**Table of minimum direct gaps for crystals of space group I-4 that contain nitrogen**

The table lists the minimum direct gaps of 7 crystals of space group I-4 that contain nitrogen, calculated with LDA in GPAW 26.7.0. The formula alone fixes the mean atomic mass, so it is not a result of the calculations.

```
crystal  mean atomic mass (u)  minimum direct gap (eV)
HfGe5N8                 46.69                    1.681
Ge5SnN8                 42.42                    1.669
SiGe5N8                 35.95                    2.570
HfSi5N8                 30.78                    3.453
ZrSi5N8                 24.55                    3.383
Si5GeN8                 23.22                    3.861
TiSi5N8                 21.45                    2.729
```

Minimum direct gap and mean atomic mass tend to move in opposite directions, a larger minimum direct gap mostly paired with a lower mean atomic mass. One exception is HfSi5N8. Its minimum direct gap is larger than that of TiSi5N8, 3.453 eV against 2.729 eV, but its mean atomic mass is higher, 30.78 u against 21.45 u. The minimum direct gap ranges from 1.669 eV for Ge5SnN8 to 3.861 eV for Si5GeN8.